## Crystals of space group R3m compared by density and mean nearest-neighbour distance

Calculations with WC, run in SIESTA, provide the density and mean nearest-neighbour distance of the 11 crystals of space group R3m in the table below. The calculations do not produce the mean atomic mass. It follows from the formula.

\begin{tabular}{lrrr}
\hline
crystal & density (g/cm³) & mean atomic mass (u) & mean nearest-neighbour distance (Å) \\
\hline
Cd4HgTe4Se & 6.3 & 124.0 & 2.75 \\
Ga5Sb4As & 5.4 & 91.1 & 2.60 \\
ZnCdSe2 & 5.4 & 83.9 & 2.53 \\
GaIn4AsP4 & 4.8 & 72.8 & 2.52 \\
Zn5Hg2SeS6 & 5.5 & 71.4 & 2.37 \\
Al5Sb4As & 4.1 & 69.7 & 2.62 \\
B5Sb4As & 5.9 & 61.6 & 2.22 \\
GaCuSeO & 5.8 & 57.1 & 2.13 \\
CdCuO2 & 6.4 & 52.0 & 2.01 \\
MgCdS2 & 3.5 & 50.2 & 2.48 \\
Si9C & 2.4 & 26.5 & 2.22 \\
\hline
\end{tabular}

Of all entries, Cd4HgTe4Se has the largest mean nearest-neighbour distance, at 2.75 Å, and CdCuO2 the smallest mean nearest-neighbour distance, at 2.01 Å. As a rule, the mean atomic mass is higher where the mean nearest-neighbour distance is larger. MgCdS2 runs against this tendency: its mean nearest-neighbour distance is larger than that of B5Sb4As (2.48 Å against 2.22 Å), yet its mean atomic mass is lower (50.2 u against 61.6 u). When one element moves down its group and the rest stays the same, the mean nearest-neighbour distance changes direction along the way: B5Sb4As 2.22 Å, Al5Sb4As 2.62 Å, Ga5Sb4As 2.60 Å.